Films with (111) faces: calculated band gap, ionisation energy and electron affinity

This section collects the band gap, ionisation energy and electron affinity of 19 films with (111) faces. Every value was obtained from r2SCAN calculations carried out in the unnamed plane-wave code.

\begin{tabular}{lrrrrr}
\hline
crystal & crystal structure & film & band gap (eV) & ionisation energy (eV) & electron affinity (eV) \\
\hline
YB6(111) & Pm-3m & 4.7 Å & 0.227 & 4.6 & 4.324 \\
CdF2(111) & fluorite & 12.7 Å & 3.946 & 8.6 & 4.658 \\
CaF2(111) & fluorite & 9.4 Å & 7.567 & 8.5 & 0.918 \\
Mg2C(111) & antifluorite & 15.7 Å & 1.088 & 3.0 & 1.924 \\
Ge3H(111) & – & 10 Å, H-capped, H at the surface & 0.784 & 4.6 & 3.801 \\
Li2Se(111) & antifluorite & 17.4 Å & 3.678 & 4.8 & 1.074 \\
Cs2TeCl6(111) & Fm-3m & 6.0 Å & 3.039 & 6.2 & 3.187 \\
Cd3Br2F4(111) & – & 10 Å, Br at the surface & 2.685 & 7.5 & 4.852 \\
C(111) & diamond & 12.4 Å, H-capped & 3.105 & 3.5 & 0.431 \\
Cd3Cl2F4(111) & – & 10 Å, Cl at the surface & 3.556 & 8.6 & 5.013 \\
Ge3Cl(111) & – & 10 Å, H-capped, Cl at the surface & 0.616 & 6.1 & 5.473 \\
Cu2O(111) & Pn-3m & 12.2 Å & 0.668 & 4.7 & 4.077 \\
Ca3Cl2F4(111) & – & 9 Å, Cl at the surface & 6.183 & 9.0 & 2.780 \\
Ge3Br(111) & – & 10 Å, H-capped, Br at the surface & 0.582 & 5.6 & 5.052 \\
Ca3Br2F4(111) & – & 9 Å, Br at the surface & 4.827 & 7.8 & 3.010 \\
Cd3H2F4(111) & – & 10 Å, H at the surface & 2.726 & 5.9 & 3.139 \\
SrF2(111) & fluorite & 10.2 Å & 7.212 & 8.1 & 0.880 \\
Ge3F(111) & – & 10 Å, H-capped, F at the surface & 0.536 & 7.2 & 6.639 \\
Cs2SnCl6(111) & Fm-3m & 12.4 Å & 3.359 & 7.1 & 3.780 \\
\hline
\end{tabular}

The electron affinity ranges from 0.431 eV for C(111) to 6.639 eV for Ge3F(111). Sorting the crystals by electron affinity reveals a general tendency for the band gap to be smaller where the electron affinity is larger. Comparing CdF2(111) with Mg2C(111) shows a departure from the tendency: CdF2(111) has the larger electron affinity (4.658 eV versus 1.924 eV) but the larger band gap (3.946 eV versus 1.088 eV).